Using SIESTA 5.4.2 with RPBE, I obtained lattice parameter c and lattice parameter b for 8 crystals of space group Pmmm that contain oxygen. These are listed in the table.

```
crystal,c (Å),b (Å)
ZrWO4F2,8.011,4.171
ZrMoO4F2,7.989,4.184
HfMoO4F2,7.945,4.166
MoSnO4F2,7.927,4.193
HfSi2SnO8,6.647,6.526
TiSi2SnO8,6.509,6.429
Si2GeSnO8,6.459,6.371
SrMgHfTiO6,5.695,5.678
```

I find the largest lattice parameter b for HfSi2SnO8 (6.526 Å) and the smallest for HfMoO4F2 (4.166 Å). Crystals with a larger lattice parameter c mostly have a smaller lattice parameter b. This does not hold for HfSi2SnO8 and SrMgHfTiO6. Although HfSi2SnO8 has the larger lattice parameter c (6.647 Å against 5.695 Å), its lattice parameter b of 6.526 Å is larger than that of SrMgHfTiO6, 5.678 Å. Averaged over the 4 crystals that contain fluorine, the lattice parameter b is 4.178 Å, against 6.251 Å for the remaining ones.